This table covers 8 films that contain nickel. For each, it gives the surface energy and mean nearest-neighbour distance. We calculated them with MACE-MPA-0 in MACE 0.3.16.

| crystal | crystal structure | film | surface energy (J/m²) | mean nearest-neighbour distance (Å) |
|---|---|---|---|---|
| CoNiSi2(010) | Pmn2_1 | 5.2 Å | 2.168 | 2.2678 |
| Ni6Ge2P(10-10) | P-62m | 5.3 Å | 1.607 | 2.2940 |
| NiIrSi2(100) | Pmn2_1 | 12.2 Å | 1.887 | 2.3389 |
| CoNiRu(11-20) | P3m1 | 5.1 Å | 2.385 | 2.4189 |
| FeNi(101) | P4/mmm | 10.1 Å | 2.266 | 2.4779 |
| NiMo2(101) | I4/mcm | 5.5 Å | 2.532 | 2.4785 |
| NbAl2Ni(100) | I-4m2 | 9.4 Å | 1.768 | 2.5430 |
| Ni3Pt(111) | Cu3Au type | 6.2 Å | 1.820 | 2.5435 |

In this table, the mean nearest-neighbour distance of Ni3Pt(111) is the largest, at 2.5435 Å. That of CoNiSi2(010) is the smallest, at 2.2678 Å. The mean nearest-neighbour distance and the surface energy show no clear relation in this table.